Here are 13 crystals of space group P-4m2. Their minimum direct gaps were calculated with PBEsol in PySCF 2.15.1. The mean atomic mass is not a computed result, it follows from the formula.

| crystal | minimum direct gap (eV) | mean atomic mass (u) |
|---|---|---|
| ZrHfN2F2 | 3.717 | 55.95 |
| KLiH2O2 | 3.273 | 13.34 |
| ScAlN2 | 2.823 | 24.99 |
| YNbO4 | 2.060 | 40.97 |
| HfSnO4 | 1.935 | 60.20 |
| CsNaMgSe2 | 1.468 | 67.63 |
| Al3InAs2P2 | 1.225 | 50.94 |
| InAlN2 | 1.139 | 42.45 |
| Al3InSb2As2 | 0.838 | 73.64 |
| AlInAs2 | 0.617 | 72.91 |
| CsMgAgSe2 | 0.485 | 84.61 |
| AlGa3Sb2As2 | 0.274 | 78.69 |
| Si7Ge8Sn | 0.155 | 56.02 |

Crystals with a higher mean atomic mass mostly have a smaller minimum direct gap. An exception: Al3InSb2As2 has a higher mean atomic mass than Si7Ge8Sn (73.64 u, 56.02 u), and still its minimum direct gap is larger (0.838 eV, 0.155 eV). Another exception is ZrHfN2F2 against YNbO4. The mean atomic mass of ZrHfN2F2 is higher, 55.95 u against 40.97 u, but its minimum direct gap of 3.717 eV is larger than the 2.060 eV of YNbO4. The 3 crystals that contain nitrogen have a mean minimum direct gap of 2.560 eV, the others 1.233 eV. ZrHfN2F2 and Si7Ge8Sn have nearly the same mean atomic mass (55.95 u, 56.02 u) but clearly different minimum direct gap: 3.717 eV vs 0.155 eV.